## Table of electron affinity and ionisation energy for films with (111) faces

Listed here are the electron affinity and ionisation energy of 6 films with (111) faces. Each value was computed with PBE+rVV10L in VASP. The structures were relaxed with PBEsol before these calculations.

<table>
<tr><th>crystal</th><th>crystal structure</th><th>film</th><th>electron affinity (eV)</th><th>ionisation energy (eV)</th></tr>
<tr><td>Cu2O(111)</td><td>Pn-3m</td><td>9.8 Å</td><td>4.32</td><td>4.86</td></tr>
<tr><td>Li8Ag2O5(111)</td><td>–</td><td>13 Å, Ag at the surface</td><td>4.57</td><td>4.67</td></tr>
<tr><td>Ge(111)</td><td>diamond</td><td>19.7 Å, H-capped</td><td>4.13</td><td>4.37</td></tr>
<tr><td>Li2O(111)</td><td>–</td><td>13 Å, Li at the surface</td><td>1.10</td><td>3.97</td></tr>
<tr><td>Li8Cu2O5(111)</td><td>–</td><td>13 Å, Cu at the surface</td><td>3.83</td><td>3.91</td></tr>
<tr><td>Na2Li8O5(111)</td><td>–</td><td>13 Å, Na at the surface</td><td>1.71</td><td>1.80</td></tr>
</table>

Cu2O(111) has the highest ionisation energy in the table, 4.86 eV. Na2Li8O5(111) has the lowest ionisation energy, 1.80 eV. The electron affinity and the ionisation energy tend to go together. A larger electron affinity usually comes with a higher ionisation energy. An exception is Li8Ag2O5(111). It has a larger electron affinity than Cu2O(111) (4.57 eV and 4.32 eV), yet a lower ionisation energy (4.67 eV and 4.86 eV).